### Crystals that contain cobalt: calculated mean nearest-neighbour distance and maximum atomic spin moment

The table below lists the mean nearest-neighbour distance and maximum atomic spin moment of 13 crystals that contain cobalt, calculated with PBEsol in GPAW 26.7.0.

| crystal | structure | mean nearest-neighbour distance (Å) | max. spin moment of an atom (μB) |
|---|---|---|---|
| CoAu | P4/mmm | 2.691 | 1.74 |
| Fe2CoPt | P4/mmm | 2.556 | 2.56 |
| FeCoNiPd | P2/m | 2.535 | 2.80 |
| Al2CoPt | P4/mmm | 2.526 | 0.73 |
| Co2NiRu | P-6m2 | 2.467 | 1.34 |
| CoCu3 | Pmm2 | 2.453 | 1.44 |
| MnCo7 | P4/mmm | 2.450 | 1.71 |
| Ti3Co8Mo | P-4m2 | 2.439 | 0.38 |
| CoCu2PbSe4 | I-42m | 2.374 | 1.51 |
| Na3CoF6 | Fm-3m | 2.125 | 3.11 |
| Sr2CoWO6 | Fm-3m | 2.100 | 2.58 |
| Zr2CoNiO6 | R3 | 2.031 | 2.52 |
| CeCoO3 | R-3c | 2.002 | 0.76 |

No clear relation between maximum atomic spin moment and mean nearest-neighbour distance shows up in this table. The largest mean nearest-neighbour distance in the table belongs to CoAu (2.691 Å), the smallest to CeCoO3 (2.002 Å). Close in maximum atomic spin moment (2.56 μB vs. 2.52 μB), Fe2CoPt and Zr2CoNiO6 still differ clearly in mean nearest-neighbour distance: 2.556 Å against 2.031 Å. Calculations of this kind do not show whether all of these crystals can be made, and some exist only on paper.